## Crystals that contain carbon, calculated minimum direct gaps

Calculations with PBE0@PBE in GPAW were performed for 14 crystals that contain carbon, and the resulting minimum direct gaps are collected in the table below. Relaxation of the crystal structures had been carried out with PBEsol in advance. The mean atomic mass is determined by the formula alone and does not come from the calculations.

```
crystal     structure  minimum direct gap (eV)  mean atomic mass (u)
Si2CN4         P2_1/m                      4.7                 17.74
ZrSi3C4          P3m1                      1.7                 27.94
Si5GeC6          P31m                      3.9                 23.76
Si2GeC          I-42d                      1.7                 35.20
SiC          wurtzite                      5.7                 20.05
Si3CO8             C2                      8.7                 18.69
Mg2C     antifluorite                      2.8                 20.21
Si5PbC6          P31m                      4.1                 34.97
Si5SnC6          P31m                      3.9                 27.60
SiC3              R3m                      4.8                 16.03
GeCS4             I-4                      4.0                 35.48
SiSnC2            R3m                      3.7                 42.70
CO2              C2/c                     10.4                 14.67
SiGe3C4         P-43m                      3.1                 36.75
```

A higher mean atomic mass tends to go with a smaller minimum direct gap in this table. An exception is found in GeCS4 and Mg2C: GeCS4 has the higher mean atomic mass of the two (35.48 u against 20.21 u), yet its minimum direct gap is larger than that of Mg2C (4.0 eV against 2.8 eV).